**Formation energy, density and lattice parameter a across crystals with the fluorite structure that contain tin**

We run PBEsol calculations in the unnamed plane-wave code on 8 crystals with the fluorite structure that contain tin and collect their formation energy, density and lattice parameter a in the table below. One column is not a calculated result: the mean atomic mass, which we read off the formula.

<table>
<tr><th>crystal</th><th>formation energy (eV/atom)</th><th>density (g/cm³)</th><th>mean atomic mass (u)</th><th>a (Å)</th></tr>
<tr><td>GaSn2</td><td>0.08</td><td>6.5</td><td>102</td><td>6.793</td></tr>
<tr><td>HgSn2</td><td>0.07</td><td>8.6</td><td>146</td><td>6.958</td></tr>
<tr><td>AgSn2</td><td>0.00</td><td>7.7</td><td>115</td><td>6.678</td></tr>
<tr><td>CuSn2</td><td>-0.01</td><td>7.7</td><td>100</td><td>6.390</td></tr>
<tr><td>AuSn2</td><td>-0.15</td><td>9.7</td><td>145</td><td>6.678</td></tr>
<tr><td>IrSn2</td><td>-0.31</td><td>11.2</td><td>143</td><td>6.348</td></tr>
<tr><td>PtSn2</td><td>-0.49</td><td>10.7</td><td>144</td><td>6.458</td></tr>
<tr><td>SnO2</td><td>-1.51</td><td>7.6</td><td>50</td><td>5.084</td></tr>
</table>

If we scan the density column, IrSn2 comes out on top and GaSn2 ends up at the bottom. If we compare any two crystals, the one with the higher mean atomic mass most often has the higher density as well. One exception shows up with HgSn2 and IrSn2: HgSn2 has the higher mean atomic mass (146 u against 143 u), and still its density is lower, 8.6 g/cm³ against 11.2 g/cm³. Why is HgSn2 less dense than IrSn2 when its atoms are heavier? It comes down to room. The volume per atom of HgSn2 is 28.1 Å³, while that of IrSn2 is 21.3 Å³, and density is mass over volume per atom. HgSn2 and PtSn2 have almost the same mean atomic mass, 146 u and 144 u, but their density differs clearly: 8.6 g/cm³ against 10.7 g/cm³.